Listed here are 12 point defects in crystals that contain zinc with their maximum atomic spin moment and maximum gap near the Fermi level, all calculated at the LAK level using VASP 6.6.1. All structures were relaxed with r2SCAN before these calculations.

| crystal | crystal structure | defect | max. spin moment of an atom (μB) | max. gap near the Fermi level (eV) |
|---|---|---|---|---|
| Mg5ZnO6 | Cmmm | Mg vacancy (site 3 of 3), cell of 23 atoms | 0.247 | 4.349 |
| MgZnO2 | R3m | Zn vacancy, cell of 27 atoms | 0.300 | 2.604 |
| Ba2ZnWO6 | Fm-3m | W-on-Zn antisite, cell of 40 atoms | 1.683 | 2.183 |
| Mg2ZnO3 | P-3m1 | Ag-doped, cell of 24 atoms | 0.468 | 1.979 |
| MgZn2O3 | Pmm2 | Zn vacancy (site 1 of 3), cell of 23 atoms | 0.378 | 1.968 |
| MgZn4O5 | Cm | Zn vacancy (site 3 of 4), cell of 29 atoms | 0.275 | 1.955 |
| Zn2PHO5 | P-1 | 12.5% Sb | 0.351 | 1.861 |
| ZnGeN2 | Pna2_1 | V-doped, cell of 32 atoms | 0.967 | 1.685 |
| ZnGeP2 | I-42d | P vacancy, cell of 31 atoms | 0.152 | 0.810 |
| MgZn5O6 | C222 | Cu-doped, cell of 24 atoms | 0.693 | 0.707 |
| MgZn3O4 | P3m1 | 16.7% Ag | 0.536 | 0.687 |
| Zn2Ni3O8 | P6_3mc | Zn vacancy (4-fold site), cell of 25 atoms | 0.458 | 0.305 |

At the top end, the W-on-Zn antisite in Ba2ZnWO6 reaches a maximum atomic spin moment of 1.683 μB, and at the bottom end the P vacancy in ZnGeP2 has 0.152 μB. Across these crystals, the maximum gap near the Fermi level shows no clear trend with the maximum atomic spin moment.